# Crystals that contain copper, calculated volume per atom and density

Below are the calculated volume per atom and density of 10 crystals that contain copper. All values were obtained with LDA in SIESTA 5.4.2.

| crystal | volume per atom (Å³) | density (g/cm³) |
|---|---|---|
| Cu2BrCl (P-4m2) | 19.631 | 5.1 |
| AlCuO2 (R-3m) | 9.584 | 5.3 |
| SrCu2Si2 (I4/mmm) | 16.425 | 5.5 |
| Nb3Cu2TeS6 (Amm2) | 17.826 | 5.6 |
| AlCu (P4/nmm) | 12.731 | 5.9 |
| YScCu2 (P4/mmm) | 17.370 | 6.2 |
| Al3NiCuRh (Cmcm) | 12.572 | 6.7 |
| Zn4GaCuO6 (P2/m) | 9.429 | 7.2 |
| CuWSe4 (P2/m) | 19.976 | 7.8 |
| CuMo (P4/nmm) | 13.286 | 10.0 |

Sorting by the volume per atom does not bring the density into any recognizable order. The density follows from the mean atomic mass and the volume per atom: mass in u divided by volume in Å³, times 1.6605, gives g/cm³. Crystals that contain aluminium, 3 in number, average a volume per atom of 11.629 Å³. The rest average 16.278 Å³.